## Calculated refractive index at 193 nm, refractive index at 589 nm and extinction coefficient at 589 nm of crystals that contain silicon

The table below lists the refractive index at 193 nm, refractive index at 589 nm and extinction coefficient at 589 nm of 7 crystals that contain silicon, all calculated with LDA in GPAW 26.7.0.

| crystal | refractive index at 193 nm | refractive index at 589 nm | extinction coefficient at 589 nm |
|---|---|---|---|
| SrSiO3 (cubic perovskite) | 2.346 | 2.025 | 0.000 |
| SiC (P3m1) | 3.950 | 2.800 | 0.000 |
| Sr2SiGeO6 (P4/mmm) | 2.446 | 2.191 | 0.019 |
| SiSe2 (CdI2 type) | 1.928 | 3.691 | 0.615 |
| RuSi2 (P4/mmm) | 2.292 | 3.617 | 1.339 |
| FeRuSi4 (P4/mmm) | 2.410 | 3.866 | 1.775 |
| FeSi2 (P4/mmm) | 2.410 | 3.966 | 1.956 |

The refractive index at 193 nm is highest for SiC, at 3.950, and lowest for SiSe2, at 1.928. In this set of crystals, knowing the refractive index at 193 nm tells us little about the extinction coefficient at 589 nm. Compare Sr2SiGeO6 and FeSi2. Their refractive index at 193 nm is almost equal (2.446 and 2.410), while the extinction coefficient at 589 nm is 0.019 for the first and 1.956 for the second.